## Calculated band gap and transverse speed of sound for crystals that contain aluminium

Calculated band gap and transverse speed of sound are given for 18 crystals that contain aluminium. The calculations were done with PBEsol in SIESTA. The column of mean atomic mass comes from the formula, not from the calculations. Band gaps calculated with PBEsol are usually smaller than measured ones.

<table>
<tr><th>crystal</th><th>band gap (eV)</th><th>mean atomic mass (u)</th><th>transverse speed of sound (km/s)</th></tr>
<tr><td>LiMg2AlSe4 (I-42m)</td><td>2.78</td><td>49.8</td><td>2.14</td></tr>
<tr><td>InAlSb2 (P-4m2)</td><td>0.50</td><td>96.3</td><td>2.24</td></tr>
<tr><td>AlCuAg (Imm2)</td><td>0.00</td><td>66.1</td><td>2.31</td></tr>
<tr><td>Al3Ag (I4/mmm)</td><td>0.00</td><td>47.2</td><td>2.44</td></tr>
<tr><td>Al2Cu (I4/mmm)</td><td>0.00</td><td>39.2</td><td>2.48</td></tr>
<tr><td>AlInS2 (Pmn2_1)</td><td>1.25</td><td>51.5</td><td>2.48</td></tr>
<tr><td>La3AlC (Pm-3m)</td><td>0.00</td><td>91.1</td><td>2.57</td></tr>
<tr><td>AlInF6 (R-3)</td><td>4.77</td><td>32.0</td><td>2.96</td></tr>
<tr><td>TiAlCu2 (Heusler)</td><td>0.00</td><td>50.5</td><td>3.22</td></tr>
<tr><td>AlAs (zinc blende)</td><td>1.43</td><td>51.0</td><td>3.31</td></tr>
<tr><td>Al3SbP2 (P3m1)</td><td>0.21</td><td>44.1</td><td>3.50</td></tr>
<tr><td>Al4As3P (Pmm2)</td><td>1.23</td><td>45.5</td><td>3.52</td></tr>
<tr><td>Al2Ni (antifluorite)</td><td>0.00</td><td>37.6</td><td>3.61</td></tr>
<tr><td>Al2CuRu (P4/mmm)</td><td>0.00</td><td>54.6</td><td>3.64</td></tr>
<tr><td>Al3Cu (P4/mmm)</td><td>0.00</td><td>36.1</td><td>3.71</td></tr>
<tr><td>AlP (wurtzite)</td><td>1.84</td><td>29.0</td><td>4.34</td></tr>
<tr><td>AlInB2O6 (R-3)</td><td>3.90</td><td>25.9</td><td>4.59</td></tr>
<tr><td>AlN (rock salt)</td><td>4.48</td><td>20.5</td><td>7.61</td></tr>
</table>

On the whole, the mean atomic mass is lower in crystals whose transverse speed of sound is higher. The trend is not without exceptions. One exception is Al2CuRu compared with Al2Cu: Al2CuRu has the higher transverse speed of sound of the two (3.64 km/s against 2.48 km/s), yet its mean atomic mass is higher (54.6 u against 39.2 u). At the top of the range in transverse speed of sound stands AlN, with 7.61 km/s. At the bottom stands LiMg2AlSe4, with 2.14 km/s.